For 9 crystals of space group P4/mmm that contain tin, minimum optical phonon frequency, maximum zone-centre phonon frequency without LO shift and volume per atom were computed. The method was PBEsol, and the program was VASP. The table shows the results.

| crystal | min. optical phonon at Γ (cm⁻¹) | max. phonon at Γ, no LO shift (cm⁻¹) | volume per atom (Å³) |
|---|---|---|---|
| CaSn2PbO6 | −205.53 | 800 | 13.274 |
| BaSn2PbO6 | −82.88 | 717 | 13.836 |
| CdSnTe2 | 28.31 | 106 | 28.890 |
| Ca2TiSnO6 | −214.22 | 845 | 12.249 |
| ZrSn3O6 | −178.33 | 764 | 13.743 |
| SrSn2PbO6 | −90.44 | 736 | 13.481 |
| CoRuSn4 | 74.69 | 190 | 20.047 |
| Ca2ZrSnO6 | −157.46 | 817 | 13.396 |
| In2Ag3Sn | 22.46 | 126 | 20.173 |

Ca2TiSnO6 has the highest maximum zone-centre phonon frequency without LO shift in the table, 845 cm⁻¹. The lowest maximum zone-centre phonon frequency without LO shift belongs to CdSnTe2, with 106 cm⁻¹. Crystals with a higher maximum zone-centre phonon frequency without LO shift mostly have a smaller volume per atom. ZrSn3O6 and SrSn2PbO6 break the trend. The maximum zone-centre phonon frequency without LO shift is higher for ZrSn3O6 (764 cm⁻¹) than for SrSn2PbO6 (736 cm⁻¹). The volume per atom is larger for ZrSn3O6 (13.743 Å³) than for SrSn2PbO6 (13.481 Å³). The crystals that contain oxygen number 6. Their maximum zone-centre phonon frequency without LO shift is 780 cm⁻¹ on average, against 141 cm⁻¹ for the others. In the series CaSn2PbO6 800 cm⁻¹, SrSn2PbO6 736 cm⁻¹, BaSn2PbO6 717 cm⁻¹, one element changes down its group. The maximum zone-centre phonon frequency without LO shift falls at every step. Negative entries in the phonon table are imaginary frequencies. They mean the structure cannot remain stable in the form used here.